## Films with (110) faces that contain palladium: calculated density of states near the Fermi level and mean nearest-neighbour distance

The table lists the density of states near the Fermi level and mean nearest-neighbour distance of 6 films with (110) faces that contain palladium. All values were calculated with PBE in CP2K 2026.2.

```
crystal	crystal structure	film	DOS within 0.2 eV of the Fermi level (states/eV per atom)	mean nearest-neighbour distance (Å)
NiPdSi2(110)	P2_1/m	8.6 Å	0.36	2.290
NiPdSiGe(110)	Pmm2	4.6 Å	0.31	2.452
AlNiPdBi(110)	Pmn2_1	10.5 Å	0.46	2.542
LiPd(110)	CsCl type	8.3 Å	0.40	2.574
PdIr(110)	P4/mmm	3.9 Å	1.85	2.586
Pd(110)	fcc	7.0 Å	2.37	2.724
```

The density of states near the Fermi level of Pd(110) is 2.37 states/eV per atom, the highest in the table. The density of states near the Fermi level of NiPdSiGe(110) is 0.31 states/eV per atom, the lowest. In most cases, a larger mean nearest-neighbour distance goes with a higher density of states near the Fermi level.

Compare NiPdSiGe(110) with NiPdSi2(110). The mean nearest-neighbour distance is larger for NiPdSiGe(110) (2.452 Å) than for NiPdSi2(110) (2.290 Å). Still, the density of states near the Fermi level of NiPdSiGe(110) is lower, at 0.31 states/eV per atom against 0.36 states/eV per atom. The mean density of states near the Fermi level is 0.38 states/eV per atom for the 3 crystals that contain nickel. It is 1.54 states/eV per atom for the remaining crystals. LiPd(110) and PdIr(110) are close in mean nearest-neighbour distance (2.574 Å, 2.586 Å). They differ clearly in density of states near the Fermi level (0.40 states/eV per atom, 1.85 states/eV per atom).